This data set lists the maximum atomic spin moment and gap between filled and empty levels of 10 point defects in crystals that contain hafnium, all calculated with HSE06@PBE in GPAW 26.7.0. Structural relaxation was done in a separate, earlier step with PBEsol, and the values here were computed on the resulting structures.

```
crystal	crystal structure	defect	max. spin moment of an atom (μB)	gap between filled and empty levels (eV)
HfSiO4	F-43m	Hf vacancy, cell of 23 atoms	0.48	2.963
Cs2HfCl6	Fm-3m	Hf vacancy, cell of 35 atoms	0.39	2.403
HfSi3O8	C2	N-doped, cell of 24 atoms	0.27	2.534
HfSnO4	Cmmm	6.25% N, −0.8% biaxial strain in the (010) plane	0.27	2.646
Zr3HfO8	Amm2	12.5% N	0.27	2.136
Li8HfO6	R-3	16.7% N	0.26	1.988
HfO2	P2_1/c	12.5% N	0.26	1.786
ZrHfO4	P-4m2	25% Bi	0.18	0.716
ZrHf3O8	I-42m	Li interstitial, cell of 25 atoms	0.16	0.786
ZrHfSi2O8	I-4m2	B-doped, cell of 48 atoms	0.13	0.924
```

The gap between filled and empty levels is largest for the Hf vacancy in HfSiO4, with 2.963 eV, and smallest for ZrHfO4 with 25% Bi, with 0.716 eV. A larger gap between filled and empty levels mostly goes together with a larger maximum atomic spin moment in this set, with some exceptions.

Set against the Hf vacancy in Cs2HfCl6, HfSnO4 with 6.25% N breaks the pattern: with 2.646 eV its gap between filled and empty levels is larger than the 2.403 eV of the Hf vacancy in Cs2HfCl6, but with 0.27 μB its maximum atomic spin moment is smaller than the 0.39 μB of the Hf vacancy in Cs2HfCl6. Another case of this kind involves B-doped ZrHfSi2O8 and ZrHfO4 with 25% Bi. With 0.924 eV, the gap between filled and empty levels of B-doped ZrHfSi2O8 is larger than the 0.716 eV found for ZrHfO4 with 25% Bi, and yet the maximum atomic spin moment of B-doped ZrHfSi2O8 (0.13 μB) is smaller than that of ZrHfO4 with 25% Bi (0.18 μB). The mean gap between filled and empty levels is 1.141 eV among the 4 crystals that contain zirconium and 2.387 eV among the rest.